## Table of outward shift of the neighbours, defect formation energy and maximum shift of a host atom for point defects in crystals that contain sulfur

This table covers 16 point defects in crystals that contain sulfur. Their outward shift of the neighbours, defect formation energy and maximum shift of a host atom were calculated with LDA using GPAW.

| crystal | crystal structure | defect | mean outward shift of neighbours (Å) | defect formation energy (eV) | max. shift of a host atom (Å) |
|---|---|---|---|---|---|
| ZrS2 | – | S-on-Zr antisite, sheet, cell of 36 atoms | −0.097 | 8.479 | 0.2 |
| W2MoS6 | – | W vacancy (site 1 of 2), sheet, cell of 26 atoms | −0.020 | 7.391 | 0.1 |
| NbWS4 | – | Nb vacancy, sheet, cell of 35 atoms | −0.071 | 7.255 | 0.1 |
| WS2 | – | W-on-S antisite, sheet, cell of 36 atoms | 0.022 | 5.856 | 0.1 |
| Al2SeS | P-6m2 | Al-on-Se antisite, cell of 32 atoms | 0.333 | 4.019 | 0.4 |
| ZnGa2Se2S2 | Cmm2 | Ga vacancy, cell of 27 atoms | −0.528 | 3.861 | 0.8 |
| ZrSiS | P4/nmm | S vacancy, cell of 23 atoms | 0.018 | 3.854 | 0.0 |
| Zr2Ge2SeS | P4mm | Se vacancy, cell of 23 atoms | −0.011 | 3.529 | 0.1 |
| SiGeSe2S2 | C2 | Si vacancy, cell of 29 atoms | −0.474 | 3.421 | 2.0 |
| MoS2 | – | S vacancy, sheet, cell of 35 atoms | −0.010 | 3.288 | 0.1 |
| Ga2CS | R3m | Ga vacancy (4-fold site), cell of 27 atoms | 0.325 | 3.285 | 0.3 |
| HfSeS | – | Se vacancy, sheet, cell of 35 atoms | 0.354 | 2.842 | 0.4 |
| ZnS | P6_3mc | Zn vacancy (site 3 of 3), cell of 35 atoms | −0.101 | 2.276 | 0.1 |
| Al2GaInS6 | R3 | In-on-Al antisite (site 1 of 2), cell of 30 atoms | 0.131 | 1.477 | 0.2 |
| Li2S | antifluorite | Li vacancy, cell of 47 atoms | 0.114 | 1.311 | 0.2 |
| BeGaAgS3 | P-1 | Be-on-Ag antisite, cell of 36 atoms | −0.165 | −0.550 | 1.3 |

- The Se vacancy in HfSeS shows the largest outward shift of the neighbours in the table (0.354 Å), while the Ga vacancy in ZnGa2Se2S2 shows the smallest (−0.528 Å).
- No clear relation between defect formation energy and outward shift of the neighbours appears in this table.
- Similar defect formation energy does not imply similar outward shift of the neighbours: the Ga vacancy in ZnGa2Se2S2 (3.861 eV, −0.528 Å) and the S vacancy in ZrSiS (3.854 eV, 0.018 Å) show this.

Defect energies are given for neutral defects, with atoms exchanged with the pure elements.